Here you find 20 crystals of four elements, each with its formation energy, density and volume per atom. These numbers come from PET-MAD-S 1.6 calculations run in UPET 0.3.1.

```
crystal              formation energy (eV/atom)  density (g/cm³)  volume per atom (Å³)
Cs2NaLaCl6 (Fm-3m)                      -2.4890            3.212                 33.11
Zr4HfNbN6 (Cm)                          -1.8309            8.402                 11.86
Mg3ZnSe2S2 (Pm)                         -1.4023            3.175                 23.56
BaSrSn2Se6 (Imm2)                       -1.0817            5.363                 28.99
Zr10AlGaSb6 (P-31m)                     -0.8396            7.533                 21.30
CsTlHBr (P4mm)                          -0.7502            4.667                 37.20
TiNbAlC (P6_3mc)                        -0.7479            5.289                 14.11
MgZn2BeTe4 (P3m1)                       -0.6418            4.947                 28.30
ScAg3Bi2Se6 (P-3m1)                     -0.6283            7.301                 23.89
K2ZnCdAs2 (P-6m2)                       -0.5622            3.998                 28.10
TiVMoSi6 (P2)                           -0.4673            5.116                 13.10
Ta2W2CN (P2/m)                          -0.4588           16.190                 12.92
AlBPN (R3m)                             -0.4585            3.000                 11.45
LiAlPI (P6_3mc)                         -0.2347            3.015                 26.41
AlInBiAs (Pmm2)                         -0.2073            5.885                 30.03
Hg4PTe2Br (Pmm2)                        -0.1975            7.285                 33.29
Cu2HgPbTe4 (I-42m)                      -0.1626            6.912                 31.39
ZnSiSbP (Pmm2)                          -0.1105            4.469                 22.87
Al2W2BC (Amm2)                           0.1510           10.840                 11.35
Si4GeSnC4 (P3m1)                         0.2433            4.426                 13.20
```

The largest volume per atom in the table belongs to CsTlHBr, with 37.20 Å³, and the smallest to Al2W2BC, with 11.35 Å³. There is no clear connection between the density and the volume per atom of these crystals. Dividing the mean atomic mass by the volume per atom gives the density. For mass in u and volume in Å³, the factor 1.6605 turns this into g/cm³. Compare AlBPN and LiAlPI: with a density of 3.000 g/cm³ and 3.015 g/cm³, they are very close, yet the volume per atom is 11.45 Å³ for one and 26.41 Å³ for the other. Among the entries, 3 crystals contain nitrogen. Their volume per atom averages 12.08 Å³, and that of the other crystals 24.72 Å³.